All the values in the table below come from calculations, not measurements: PBEsol in VASP 6.6.1 was used to work out the net spin moment per atom, formation energy, volume per atom and density of 10 crystals that contain nitrogen.

```
crystal      structure  net moment per atom (μB)  formation energy (eV/atom)  volume per atom (Å³)  density (g/cm³)
HfTi4CrN6         P3m1                     0.157                     −1.7067                   9.5             7.37
Ti4NbCrN6        P-3m1                     0.171                     −1.6011                   9.3             6.22
Zr4Cr3N7          C2/m                     0.507                     −1.3034                  10.6             6.93
TiCrN2          P4/mmm                     0.594                     −1.2583                   8.9             5.94
ZrCrCN              Cm                     0.000                     −0.7944                  10.4             6.78
Sc2NiGeN4        P-6m2                     0.000                     −0.6173                  11.9             4.83
MnMoCN           P-6m2                     0.424                     −0.2851                   9.1             8.04
Mn2NCl           P-4m2                     1.266                     −0.2430                  14.2             4.66
GaInCo6N2       P4/mmm                     0.438                     −0.2203                  10.5             8.99
Cd2Co3Ni3N2       Pmmm                     0.312                     −0.1090                  10.9             9.21
```

Knowing the net spin moment per atom of a crystal in this table tells us little about its formation energy.